# Electron–phonon coupling constant, elastic constant C33 and longitudinal speed of sound of crystals of space group I-4m2

This table gathers calculated electron–phonon coupling constant, elastic constant C33 and longitudinal speed of sound for 16 crystals of space group I-4m2. The calculations were done in the unnamed plane-wave code with PBEsol.

```
crystal    electron–phonon coupling λ  C33 (GPa)  longitudinal speed of sound (km/s)
BaMgGa3                          0.44      77.86                                 4.1
SrZnCuGe2                        0.35     134.02                                 4.6
InAgAu2                          0.38     149.98                                 3.4
TiMoC                            0.38     274.91                                 7.2
VWC                              0.58     283.68                                 6.1
TiMoN                            0.47     291.27                                 7.3
HfPdRuSi2                        0.44     353.20                                 5.7
HfNiRuSi2                        0.36     354.62                                 6.0
ZrPtRuSi2                        0.40     367.16                                 6.0
HfPtRuSi2                        0.46     381.11                                 5.4
Ta2Mo2CN                         0.47     430.69                                 6.2
Ti4CN2                           0.60     474.19                                 9.0
WMoC                             0.46     526.10                                 6.6
Zr2HfTiN4                        0.84     598.85                                 7.6
ZrHf2TiN4                        0.80     600.45                                 7.0
HfTaNb2C4                        0.67     712.03                                 7.4
```

Crystals with a higher elastic constant C33 mostly have a larger electron–phonon coupling constant as well. Not every pair fits. HfNiRuSi2 has an elastic constant C33 of 354.62 GPa and BaMgGa3 one of 77.86 GPa, so the elastic constant C33 of HfNiRuSi2 is higher, but the electron–phonon coupling constant of HfNiRuSi2 is smaller: 0.36, compared with 0.44 for BaMgGa3. Of the crystals in the table, Zr2HfTiN4 has the largest electron–phonon coupling constant, at 0.84, and SrZnCuGe2 has the smallest electron–phonon coupling constant, at 0.35. Averaged over the 3 crystals that contain zirconium, the electron–phonon coupling constant is 0.68. For the rest it is 0.47.